For 13 crystals that contain iodine, I computed the bulk modulus, Poisson's ratio, density and volume per atom with UPET at the PET-MAD-S 1.6+D3(BJ) level, and the results are collected in the following table.

```
crystal      structure  bulk modulus (GPa)  Poisson's ratio  density (g/cm³)  volume per atom (Å³)
Ag4I3Cl          Pm-3m                  41           0.3664            6.590                26.699
SrCaI2F2          R-3m                  23           0.3112            4.232                27.435
SbAsSeSI2         P2_1                  16           0.2598            5.162                30.105
BiSbS2I2        Pmc2_1                  21           0.2772            5.891                30.472
ZnCdSb3I            Cc                  30           0.2625            6.033                30.736
Sb2SeSI2        Pmc2_1                  20           0.2828            5.433                30.990
Ga2Te2ICl         P2/m                  19           0.3065            4.832                31.902
Sb4TeSeS2I4         Pm                  20           0.2834            5.471                32.002
MgZn3I8          P-3m1                  20           0.2651            5.338                32.030
Bi4Se3SI4           Pm                  19           0.2933            6.855                32.552
Sb2TeSI2        Pmn2_1                  20           0.2874            5.522                32.924
CaCdI4            P2/m                  15           0.2614            4.857                37.610
ZrHfI8              P2                  12           0.2220            5.319                40.118
```

The bulk modulus is highest for Ag4I3Cl and lowest for ZrHfI8, with values of 41 GPa and 12 GPa. Where one crystal has a higher bulk modulus than another, its volume per atom is in most cases smaller. Compared with SbAsSeSI2, Sb4TeSeS2I4 has a higher bulk modulus, 20 GPa against 16 GPa. Its volume per atom, however, is larger: 32.002 Å³ for Sb4TeSeS2I4 and 30.105 Å³ for SbAsSeSI2.